Using PBE calculations run in VASP 6.6.1, the density, maximum atomic spin moment and mean nearest-neighbour distance were determined for 13 crystals of space group Cmmm. The results are shown below.

| crystal | density (g/cm³) | max. spin moment of an atom (μB) | mean nearest-neighbour distance (Å) |
|---|---|---|---|
| Ni3Pt | 12.55 | 0.771 | 2.5794 |
| TiNb2Co9 | 8.91 | 0.675 | 2.5407 |
| ZrHfCr2N4 | 8.29 | 2.765 | 2.1903 |
| MnFe2 | 8.23 | 2.218 | 2.4313 |
| MnFe7 | 8.19 | 2.228 | 2.4416 |
| Fe14CoNi | 8.09 | 2.538 | 2.4589 |
| BaSr2Ru3O9 | 6.61 | 1.296 | 2.1462 |
| Mn2AlGa2 | 6.40 | 2.583 | 2.6029 |
| Mn2AlB2 | 5.81 | 0.419 | 2.0068 |
| SrMn4PbO6 | 5.68 | 3.601 | 2.0464 |
| NbV2MoO8 | 5.33 | 1.408 | 1.9705 |
| TiV3O8 | 4.47 | 1.019 | 1.9231 |
| VCrS2O2 | 4.17 | 2.529 | 2.0598 |

The mean nearest-neighbour distance ranges from 1.9231 Å for TiV3O8 to 2.6029 Å for Mn2AlGa2. The density and the mean nearest-neighbour distance broadly rise together. Where the density is higher, the mean nearest-neighbour distance is usually larger too. A counterexample is provided by ZrHfCr2N4, whose density of 8.29 g/cm³ is higher than the 6.40 g/cm³ of Mn2AlGa2, while its mean nearest-neighbour distance of 2.1903 Å is smaller than that of Mn2AlGa2, which is 2.6029 Å.